The table below lists the mean nearest-neighbour distance, lattice parameter b and density of 6 crystals of space group Pnma that contain nickel, calculated with PET-OMAD-S in UPET. The mean atomic mass follows from the chemical formula, so it does not depend on the calculations.

```
crystal  mean nearest-neighbour distance (Å)  mean atomic mass (u)   b (Å)  density (g/cm³)
NiB                                    1.944                    35  2.9599            7.346
Ni4B3                                  1.987                    38  2.9886            7.775
TiNiSi                                 2.377                    45  3.6250            5.820
HfNiSi                                 2.448                    88  3.7534           10.282
ZrNiSi                                 2.460                    59  3.7747            6.753
YNi                                    2.655                    74  4.0835            6.330
```

The orders by lattice parameter b and by mean nearest-neighbour distance agree completely in this table. In the series TiNiSi 3.6250 Å, ZrNiSi 3.7747 Å, HfNiSi 3.7534 Å, one element is replaced by the next heavier member of its group, but the lattice parameter b does not change in one direction throughout.